Computed estimated Vickers hardness and entropy at 298 K for crystals of space group I-4m2

Calculations with PBEsol, run in VASP, supply the estimated Vickers hardness and entropy at 298 K of the 12 crystals of space group I-4m2 in the table.

```
crystal     estimated Vickers hardness (GPa)  entropy at 298 K (J/(K·mol of atoms))
B3SbAs2                                   16                                  17.63
GaIn2N3                                   10                                  20.89
AlGa2P3                                    8                                  24.62
Al2GaP3                                    7                                  22.97
AlGa2AsP2                                  7                                  26.86
Ga2InP3                                    7                                  28.40
Ge5Sn                                      6                                  35.16
Al3SbAs2                                   5                                  29.72
Al2GaSb2As                                 5                                  33.40
Al2InSbAs2                                 5                                  33.48
In3As2P                                    4                                  36.89
GaIn2Sb2P                                  4                                  38.75
```

A higher entropy at 298 K usually goes with a lower estimated Vickers hardness, although the trend is not strict. Compare Ge5Sn with Al3SbAs2: the entropy at 298 K of Ge5Sn, 35.16 J/(K·mol of atoms), exceeds that of Al3SbAs2, 29.72 J/(K·mol of atoms), yet the estimated Vickers hardness of Ge5Sn, 6 GPa, is higher than the 5 GPa of Al3SbAs2. B3SbAs2 has the lowest entropy at 298 K of the set and GaIn2Sb2P the highest, with 17.63 J/(K·mol of atoms) and 38.75 J/(K·mol of atoms).